### Table of ionisation energy, electron affinity and band gap for films with (001) faces that contain oxygen

The table below lists ionisation energy, electron affinity and band gap for 14 films with (001) faces that contain oxygen. All values were calculated with LDA in CP2K. I took structures that had already been relaxed with PBE.

| crystal | crystal structure | film | ionisation energy (eV) | electron affinity (eV) | band gap (eV) |
|---|---|---|---|---|---|
| KIO4(001) | I4_1/a | 9.7 Å | 7.89 | 5.3 | 2.6 |
| NaVO3(001) | C2/c | 11.2 Å | 7.18 | 4.3 | 2.8 |
| MgTiO3(001) | C2/m | 17.8 Å | 8.39 | 6.3 | 2.0 |
| Ti3S2O4(001) | – | 9 Å, S at the surface | 6.21 | 5.7 | 0.5 |
| MgGeO3(001) | C2/m | 11.8 Å | 7.22 | 5.0 | 2.2 |
| Al2O3(001) | C2/m | 16.5 Å | 6.87 | 4.2 | 2.6 |
| MgSiO3(001) | C2/m | 22.2 Å | 6.40 | 4.0 | 2.4 |
| ZrTiO4(001) | P2/c | 7.7 Å | 6.51 | 4.2 | 2.3 |
| MgTi2O5(001) | Cmcm | 15.2 Å | 6.43 | 4.4 | 2.0 |
| La2SO6(001) | C2/c | 8.1 Å | 5.21 | 1.1 | 4.1 |
| TiO2(001) | I4_1/amd | 4.9 Å | 6.41 | 4.8 | 1.6 |
| PbSeO3(001) | P2_1/m | 6.4 Å | 6.15 | 2.6 | 3.6 |
| Na2SO4(001) | Fddd | 15.6 Å | 7.13 | 2.7 | 4.4 |
| ScGaO3(001) | C2/m | 11.7 Å | 6.97 | 4.7 | 2.3 |

The band gap of Na2SO4(001) is the largest here, 4.4 eV. The band gap of Ti3S2O4(001) is the smallest, 0.5 eV. Crystals with a larger electron affinity mostly have a smaller band gap. It is a tendency, not a strict rule. Compare KIO4(001) with MgTi2O5(001). KIO4(001) has the larger electron affinity of the two, 5.3 eV against 4.4 eV. Its band gap is still larger, 2.6 eV against 2.0 eV. NaVO3(001) and MgSiO3(001) form a further exception. NaVO3(001) has 4.3 eV for its electron affinity and MgSiO3(001) has 4.0 eV, so the electron affinity of NaVO3(001) is larger. Even so, NaVO3(001) has a band gap of 2.8 eV, which is larger than the 2.4 eV of MgSiO3(001).